The table holds calculated density of states near the Fermi level, formation energy and mean nearest-neighbour distance. It covers 11 crystals that contain lithium. The calculations used r2SCAN in VASP 6.6.1. The mean atomic mass is not a calculated result. It follows from the formula.

```
crystal    structure  DOS within 0.2 eV of the Fermi level (states/eV per atom)  mean atomic mass (u)  formation energy (eV/atom)  mean nearest-neighbour distance (Å)
Li6CS          P-6m2                                                        0.1                    11                      -0.379                               2.1483
Li2AuBi        F-43m                                                        0.1                   105                      -0.470                               2.9153
LiB         P6_3/mmc                                                        0.1                     9                      -0.228                               1.9339
KLiTa2S6        Cmmm                                                        0.2                    60                      -1.087                               2.5280
Li4Pt          Im-3m                                                        0.2                    45                      -0.237                               2.4983
LiAu       NiAs type                                                        0.2                   102                      -0.419                               2.6566
LiHg2Si2      P4/mbm                                                        0.4                    93                       0.269                               2.5711
LiTiO2           R3m                                                        0.4                    22                      -2.807                               2.0587
LiSnP         P4/nmm                                                        0.4                    52                      -0.104                               2.4697
LiCoAs        P4/nmm                                                        0.7                    47                      -0.502                               2.4453
Li3La     Cu3Au type                                                        1.4                    40                       0.277                               3.3947
```

The mean atomic mass and the mean nearest-neighbour distance tend to rise together. A higher mean atomic mass usually comes with a larger mean nearest-neighbour distance. Not every pair fits. For KLiTa2S6 the mean atomic mass is 60 u and the mean nearest-neighbour distance is 2.5280 Å. For Li3La they are 40 u and 3.3947 Å. The mean nearest-neighbour distance of KLiTa2S6 is smaller, although its mean atomic mass is higher. The largest mean nearest-neighbour distance belongs to Li3La, at 3.3947 Å. The smallest mean nearest-neighbour distance belongs to LiB, at 1.9339 Å.